Calculated density and mean nearest-neighbour distance for crystals of space group R3

For this report, 12 crystals of space group R3 were studied. Their density and mean nearest-neighbour distance, as calculated with SCAN in VASP, are shown in the table.

| crystal | density (g/cm³) | mean nearest-neighbour distance (Å) |
|---|---|---|
| ScAlBi2O6 | 7.91 | 2.0128 |
| Co4Si3Ge | 7.58 | 2.3044 |
| NaLiTa2O6 | 7.21 | 1.9661 |
| Al3BiO6 | 6.46 | 1.9179 |
| YAlIn2O6 | 6.12 | 2.0037 |
| Sc2AlBiO6 | 6.07 | 2.0030 |
| Sc3BiO6 | 5.77 | 2.1009 |
| Y2AlInO6 | 5.62 | 2.0176 |
| KLiTaNbO6 | 5.54 | 1.9965 |
| Li2SbAsO6 | 4.93 | 1.8970 |
| Si7Ge | 3.02 | 2.3265 |
| Si13Sn | 2.75 | 2.3597 |

Looking at the mean nearest-neighbour distance, the two ends of the range are Si13Sn with 2.3597 Å and Li2SbAsO6 with 1.8970 Å. Comparing the density with the mean nearest-neighbour distance does not show a clear pattern in this table.